# Calculated maximum atomic spin moments for crystals of four elements

The following table covers 9 crystals of four elements. It shows their calculated maximum atomic spin moments, obtained with r2SCAN in VASP 6.6.1. These results rest on structures relaxed with PBE+U, which is another method than the one used here. The mean atomic mass follows from the formula alone. No calculation of the crystal is needed for it.

```
crystal,structure,mean atomic mass (u),max. spin moment of an atom (μB)
Na2MnGe2O6,Fdd2,31.1,4.5
Ba4Mn3WO12,Im-3m,54.5,3.6
Li2FeCu4O4,P4_2/nmc,35.3,3.5
Mn4Co3HgO12,Im-3,39.5,3.5
Ba2VCrO6,Fm-3m,47.4,2.7
YNi3B4O12,R32,25.0,1.2
SrVSi3O9,P-6c2,26.2,1.0
K2La2V3O10,I4/mmm,39.3,1.0
Ti2V2Tl2O11,C2/m,46.0,0.8
```

Knowing the mean atomic mass of a crystal here tells us little about its maximum atomic spin moment. The two are not clearly related. It helps to look at a subset. Among the crystals, 3 contain manganese. Their mean maximum atomic spin moment is 3.9 μB, against 1.7 μB for the remaining ones.

Not every crystal in this list is known to be makeable. Calculations like these do not settle that question, and some of the crystals exist only on paper.